Calculated maximum atomic spin moment and gap between filled and empty levels of nickel-doped crystals

For 11 nickel-doped crystals, the table gives the maximum atomic spin moment and gap between filled and empty levels as obtained from HSE06 calculations carried out with the unnamed code. The crystal structures used here had been relaxed beforehand with r2SCAN.

| crystal | crystal structure | defect | max. spin moment of an atom (μB) | gap between filled and empty levels (eV) |
|---|---|---|---|---|
| Cu2ZnSnS4 | I-4 | Ni-doped, cell of 40 atoms | 1.6 | 0.000 |
| Cu2ZnSnSe4 | I-4 | Ni-doped, cell of 40 atoms | 1.5 | 0.000 |
| LiNbO3 | R3c | Ni-doped, cell of 40 atoms | 1.7 | 0.000 |
| GaCuHg2Se4 | I-4 | Ni-doped, cell of 40 atoms | 1.5 | 0.299 |
| InP | zinc blende | Ni-doped, cell of 32 atoms | 1.5 | 0.482 |
| Ge3N4 | P6_3/m | Ni-doped, cell of 42 atoms | 1.9 | 0.697 |
| AlGa3P4 | P-43m | Ni-doped, cell of 32 atoms | 1.4 | 0.713 |
| Zn2CdO3 | Cmc2_1 | Ni-doped, cell of 24 atoms | 1.7 | 1.200 |
| LiAuF6 | R-3 | Ni-doped, cell of 32 atoms | 0.7 | 1.309 |
| Mg2ZnCd3O6 | Cm | Ni-doped, cell of 24 atoms | 1.6 | 1.652 |
| ZnH2O2 | – | Ni-doped, sheet, cell of 45 atoms | 1.7 | 3.535 |

Averaged over the 3 crystals that contain copper, the gap between filled and empty levels is 0.100 eV. For the remaining crystals the mean is 1.198 eV. For these crystals, the gap between filled and empty levels and the maximum atomic spin moment appear to be unrelated.